Table of density and longitudinal speed of sound for crystals of space group Pm-3m

Listed below are the density and longitudinal speed of sound of 16 crystals of space group Pm-3m. All values were calculated with PBE in VASP.

```
crystal,density (g/cm³),longitudinal speed of sound (km/s)
Y4PN3,5.3,6.94
NaLi3Br4,3.3,3.61
Sc3PbB,5.7,5.42
ZrRu3C,9.9,6.94
Sc4CN3,4.1,9.41
Ta4C3N,14.4,6.46
Mg3CdO4,4.7,7.35
GaIn3N4,7.9,6.11
Na4BrF3,2.7,4.59
YB6,3.7,8.75
K3TlCl4,2.9,3.14
SrPb3Se4,7.0,3.38
Ba4Se3O,4.9,3.78
Sc4C3N,3.8,8.60
MgZn3O4,5.9,6.68
Ca3SnO,3.7,5.58
```

In the table, the highest longitudinal speed of sound belongs to Sc4CN3 (9.41 km/s) and the lowest longitudinal speed of sound to K3TlCl4 (3.14 km/s). The data show no clear connection between the density and the longitudinal speed of sound. Crystals that contain carbon (4 in the table) average 7.85 km/s in longitudinal speed of sound, the others 5.44 km/s.